The table lists formation energies for 14 crystals that contain carbon, calculated with PBE+D3 in CP2K. The atomic mass column is taken from the formula and was not calculated.

| crystal | structure | formation energy (eV/atom) | mean atomic mass (u) |
|---|---|---|---|
| SiCO4 | P2_1 | -1.73 | 17.3 |
| GeCO4 | P2_1 | -1.16 | 24.8 |
| SnCO4 | P2_1 | -1.10 | 32.5 |
| SiC | R3m | -0.26 | 20.0 |
| Li4Te6CO | P-62m | -0.23 | 68.4 |
| Si7SnC8 | P3m1 | -0.03 | 25.7 |
| Si5SnC6 | P3m1 | 0.04 | 27.6 |
| Si3GeC2 | Cm | 0.17 | 30.2 |
| Si4PbC5 | R3m | 0.26 | 38.0 |
| GeSiC2 | R3m | 0.31 | 31.2 |
| GePb2C | R3m | 0.43 | 124.8 |
| GePbCS | P3m1 | 0.46 | 81.0 |
| GeSn3C2 | Cm | 0.81 | 75.5 |
| AlGaC | half-Heusler | 1.01 | 36.2 |

AlGaC has the highest formation energy (1.01 eV/atom), SiCO4 the lowest (-1.73 eV/atom). In most cases a higher mean atomic mass comes with a higher formation energy. The comparison between Li4Te6CO and GeSiC2 breaks the pattern. The mean atomic mass is 68.4 u for Li4Te6CO and 31.2 u for GeSiC2, but the formation energy of Li4Te6CO, -0.23 eV/atom, is lower than the 0.31 eV/atom found for GeSiC2. Along SiCO4 -1.73 eV/atom, GeCO4 -1.16 eV/atom, SnCO4 -1.10 eV/atom, one element moves down its group and the formation energy rises at each step. Of the entries, 4 contain oxygen. Their formation energy averages -1.05 eV/atom, that of the others 0.32 eV/atom.